### Table of calculated elastic constant C12 and density: crystals of four elements

Calculations with PET-MAD-S 1.6 in UPET were carried out for 12 crystals of four elements. The resulting elastic constant C12 and density are summarized in the table.

```
crystal     structure  C12 (GPa)  density (g/cm³)
KNaGeF6         F-43m         18             3.11
Al4GeSb2Se      I-42m         43             3.94
Rb2LiRhF6       P-3m1         20             4.29
Ti4Ge2SnC3       P3m1         89             4.85
La4ZnHgSe8        I-4         21             5.36
Ti4AlBiC2       P-6m2         86             6.26
NbVCO            P3m1        162             7.08
TiGaAgPd        F-43m        134             8.84
Hf2Nb2VC5         R3m        131             9.64
Zr3Hf4C3N4       I4mm        169            10.48
Hf2TaNbC4      P4/mmm        189            12.01
AgAu3PtIr        P4mm         98            18.09
```

- The density is highest for AgAu3PtIr (18.09 g/cm³) and lowest for KNaGeF6 (3.11 g/cm³).
- In most cases, the elastic constant C12 is higher where the density is higher.
- The tendency does not hold for AgAu3PtIr and NbVCO. With a density of 18.09 g/cm³, AgAu3PtIr exceeds NbVCO (7.08 g/cm³), but its elastic constant C12, 98 GPa, is lower than that of NbVCO, 162 GPa.
- A mean density of 3.97 g/cm³ is obtained for the 3 crystals that contain germanium, and one of 9.12 g/cm³ for the rest.